The outward shift of the neighbours and maximum shift of a host atom of point defects in crystals that contain selenium

Each row of the table is one of 8 point defects in crystals that contain selenium. The outward shift of the neighbours and maximum shift of a host atom are given for each. The calculations used PBE+D3(BJ) and were run in the unnamed plane-wave code.

| crystal | crystal structure | defect | mean outward shift of neighbours (Å) | max. shift of a host atom (Å) |
|---|---|---|---|---|
| Mo2TeSe2S | P3m1 | Te-on-Se antisite (site 1 of 2), cell of 24 atoms | 0.04 | 0.04 |
| BiSbTe2Se | C2/m | Se-on-Bi antisite, cell of 30 atoms | −0.03 | 0.25 |
| WMo3Se8 | P-6m2 | W-on-Mo antisite (site 1 of 2), cell of 48 atoms | 0.00 | 0.00 |
| WSe2 | P6_3/mmc | W vacancy, cell of 23 atoms | −0.04 | 0.05 |
| InSe | R3m | In vacancy (site 2 of 2), −0.5% biaxial strain in the (0001) plane, cell of 27 atoms | −0.78 | 1.35 |
| SiGe2SnSe4S4 | Pm | S vacancy (next to 1 Ge and 2 Si), cell of 23 atoms | 0.12 | 0.49 |
| ZrHf3Se3S5 | Cm | Se vacancy (site 1 of 3), cell of 23 atoms | 0.04 | 0.06 |
| HfSn2SeS5 | P3m1 | S-on-Se antisite, cell of 36 atoms | −0.02 | 0.03 |

In this table, knowing the outward shift of the neighbours of a crystal tells you little about its maximum shift of a host atom. The two are not clearly linked. Start with the extremes. The In vacancy in InSe has the largest maximum shift of a host atom in the table, at 1.35 Å. The W-on-Mo antisite in WMo3Se8 has the smallest, at 0.00 Å.